Mean nearest-neighbour distance and density for a set of crystals of three elements

Listed below are 12 crystals of three elements with their mean nearest-neighbour distance and density. These are calculated values, obtained with PET-MAD-S 1.6+D3(BJ) in UPET 0.3.1. Unlike the other columns, the mean atomic mass is taken from the formula rather than from the calculations.

| crystal | mean nearest-neighbour distance (Å) | mean atomic mass (u) | density (g/cm³) |
|---|---|---|---|
| W2TeSe3 (Imm2) | 2.559 | 122 | 9.2 |
| WTeS (C2/m) | 2.503 | 114 | 8.7 |
| AlGa4Sb5 (I-4) | 2.646 | 91 | 5.3 |
| NaBiS2 (Cmmm) | 2.807 | 74 | 5.3 |
| Zn2AsBr (P2) | 2.395 | 71 | 5.2 |
| SrHfO3 (P4/mbm) | 2.178 | 63 | 7.7 |
| LaAlO3 (Imma) | 2.018 | 43 | 6.7 |
| Mg3CdS4 (Cm) | 2.449 | 39 | 2.8 |
| CaNb2O6 (C2/m) | 1.909 | 36 | 4.4 |
| GaBN2 (P-4m2) | 1.700 | 27 | 5.4 |
| K2AlF5 (P4/mmm) | 2.041 | 25 | 2.6 |
| ZnH6C2 (P2_1/c) | 1.183 | 11 | 1.9 |

- There is a general tendency for the mean atomic mass to be higher where the mean nearest-neighbour distance is larger.
- An exception can be seen in NaBiS2, whose mean nearest-neighbour distance (2.807 Å) is larger than that of W2TeSe3 (2.559 Å), while its mean atomic mass (74 u) is lower than that of W2TeSe3 (122 u).
- The mean nearest-neighbour distance ranges from 1.183 Å for ZnH6C2 to 2.807 Å for NaBiS2.